We calculate the mean nearest-neighbour distance and surface energy of 8 films that contain tin. We use SevenNet-0+D3(BJ) and run the calculations in SevenNet. The table below shows the results.

| crystal | crystal structure | film | mean nearest-neighbour distance (Å) | surface energy (J/m²) |
|---|---|---|---|---|
| MgSnO3(11-20) | R-3 | 7.9 Å | 2.02 | 1.717 |
| Sr2TiSnO6(100) | I4/m | 11.2 Å | 2.06 | 1.306 |
| MgSnN2(11-20) | P3m1 | 5.2 Å | 2.02 | 1.532 |
| HfSnO4(100) | Cmmm | 13.6 Å | 2.04 | 1.164 |
| Sr2HfSnO6(100) | I4/m | 8.7 Å | 2.12 | 1.425 |
| SnS2(110) | Pa-3 | 4.5 Å | 2.31 | 0.176 |
| GeSnO4(001) | P2_1/c | 10.3 Å | 1.90 | 1.533 |
| SnO2(101) | rutile | 5.3 Å | 2.02 | 1.548 |

Crystals with a larger mean nearest-neighbour distance mostly have a lower surface energy. An exception is MgSnO3(11-20) against GeSnO4(001). Its mean nearest-neighbour distance is larger (2.02 Å against 1.90 Å), yet its surface energy is higher (1.717 J/m² against 1.533 J/m²). The mean nearest-neighbour distance ranges from 1.90 Å for GeSnO4(001) to 2.31 Å for SnS2(110).